We report the distance to the site's neighbours and gap between filled and empty levels of 8 point defects in crystals that contain hydrogen. All values were obtained from r2SCAN calculations performed with GPAW.

```json
[
  {"crystal": "YHSe", "crystal structure": "P-6m2", "defect": "Bi-doped, cell of 24 atoms", "mean distance to neighbours (Å)": 3.036, "gap between filled and empty levels (eV)": 0.00},
  {"crystal": "LiH", "crystal structure": "rock salt", "defect": "6.25% Ni", "mean distance to neighbours (Å)": 1.799, "gap between filled and empty levels (eV)": 0.00},
  {"crystal": "CaMgFeH6", "crystal structure": "F-43m", "defect": "In-doped, cell of 36 atoms", "mean distance to neighbours (Å)": 1.903, "gap between filled and empty levels (eV)": 0.00},
  {"crystal": "Na2LiAlH6", "crystal structure": "Fm-3m", "defect": "Pb-doped, cell of 40 atoms", "mean distance to neighbours (Å)": 2.140, "gap between filled and empty levels (eV)": 0.00},
  {"crystal": "CaH2CClO3", "crystal structure": "C2/m", "defect": "Te-doped, cell of 32 atoms", "mean distance to neighbours (Å)": 2.340, "gap between filled and empty levels (eV)": 0.69},
  {"crystal": "LiHS", "crystal structure": "Pmc2_1", "defect": "Br-doped, cell of 24 atoms", "mean distance to neighbours (Å)": 2.512, "gap between filled and empty levels (eV)": 2.56},
  {"crystal": "CsRbH2", "crystal structure": "P4/mmm", "defect": "K-doped, cell of 32 atoms", "mean distance to neighbours (Å)": 3.128, "gap between filled and empty levels (eV)": 2.79},
  {"crystal": "CsH", "crystal structure": "CsCl type", "defect": "Cl-doped, cell of 32 atoms", "mean distance to neighbours (Å)": 3.416, "gap between filled and empty levels (eV)": 3.23}
]
```

The gap between filled and empty levels generally follows the distance to the site's neighbours, being larger in crystals whose distance to the site's neighbours is larger. One departure from the trend concerns Bi-doped YHSe and Te-doped CaH2CClO3: the distance to the site's neighbours of Bi-doped YHSe is larger (3.036 Å versus 2.340 Å), yet its gap between filled and empty levels (0.00 eV) is smaller than that of Te-doped CaH2CClO3 (0.69 eV).